**Crystals that contain phosphorus: density and mean nearest-neighbour distance**

AM05 calculations performed in VASP 6.6.1 provide the density and mean nearest-neighbour distance of the 9 crystals that contain phosphorus collected here. No calculation is needed for the mean atomic mass, which follows from the composition given by the formula.

| crystal | density (g/cm³) | mean atomic mass (u) | mean nearest-neighbour distance (Å) |
|---|---|---|---|
| YNi2P2 (I4/mmm) | 6.6 | 54 | 2.38 |
| NbP (P6_3/mmc) | 5.5 | 62 | 2.43 |
| AlGa2InSb2AsP (Cm) | 5.0 | 79 | 2.49 |
| LiZr2PO6 (P4/mmm) | 3.9 | 32 | 2.18 |
| CaPbPBr (Pmm2) | 3.9 | 90 | 2.73 |
| Al10Sb5As2P3 (Pm) | 3.7 | 56 | 2.48 |
| B2PN (P3m1) | 3.2 | 17 | 1.69 |
| Al2AsP (P-4m2) | 3.1 | 40 | 2.40 |
| Al3BP2N2 (P-4m2) | 2.9 | 23 | 1.95 |

With 2.73 Å, CaPbPBr has the largest mean nearest-neighbour distance of all entries, whereas the mean nearest-neighbour distance of B2PN, 1.69 Å, is the smallest. A higher mean atomic mass is, for most entries, accompanied by a larger mean nearest-neighbour distance. This does not apply to every pair. YNi2P2 has a higher mean atomic mass than Al2AsP (54 u and 40 u) and nevertheless a smaller mean nearest-neighbour distance (2.38 Å and 2.40 Å).